**Single layers that contain oxygen and their effective electron mass and band gap**

We used GPAW 26.7.0 with PBEsol to calculate the effective electron mass and band gap of 10 single layers that contain oxygen. The table shows the values.

| crystal | electron mass (mₑ) | band gap (eV) |
|---|---|---|
| W3MoO8 | 0.401 | 1.28 |
| Ge5SnSe3O3 | 1.521 | 1.46 |
| PtO2 | 1.400 | 1.71 |
| Ta2BiSbS4O4 | 0.513 | 2.11 |
| Ta2BiAsS4O4 | 0.531 | 2.20 |
| CdH2O2 | 0.441 | 2.21 |
| Ta2BiPS4O4 | 0.633 | 2.26 |
| ZrSnO4 | 0.362 | 2.66 |
| MgH2O2 | 0.724 | 3.35 |
| Sb2AsPO8 | 0.715 | 3.43 |

Across the table, the band gap does not predict the effective electron mass in any clear way. The effective electron mass ranges from 0.362 mₑ for ZrSnO4 to 1.521 mₑ for Ge5SnSe3O3.